### A table of band gap and effective electron mass for crystals that contain lead

Take 6 crystals that contain lead. Their band gap and effective electron mass were worked out with LDA in GPAW, and that is what the table shows. The crystal structures were relaxed beforehand with r2SCAN+rVV10, and these calculations start from those structures. We didn't calculate the mean atomic mass. You can read it off the chemical formula.

```
crystal	band gap (eV)	electron mass (mₑ)	mean atomic mass (u)
PbICl (Pnma)	2.6	0.364	123.2
SnPb3O6 (R3)	1.8	0.784	83.6
ScPbPI2 (P-6m2)	0.9	0.885	107.4
YPbPI2 (P-6m2)	0.8	1.071	116.2
Pb4TeSeS2 (Pm)	0.4	0.321	137.4
Pb2TeSe (Pmn2_1)	0.4	0.131	155.2
```

YPbPI2 comes out with the largest effective electron mass in the table, 1.071 mₑ, while Pb2TeSe has the smallest, 0.131 mₑ. Looking across the table, a larger effective electron mass tends to come with a lower mean atomic mass. The tendency does not hold for every pair. YPbPI2 has the larger effective electron mass (1.071 mₑ against 0.784 mₑ for SnPb3O6), yet its mean atomic mass of 116.2 u is higher than that of SnPb3O6, at 83.6 u. Of the crystals here, 3 contain iodine. Their mean effective electron mass is 0.773 mₑ, against 0.412 mₑ for the others. Some of these crystals exist only on paper, and calculations of this kind don't show whether all of them can be made.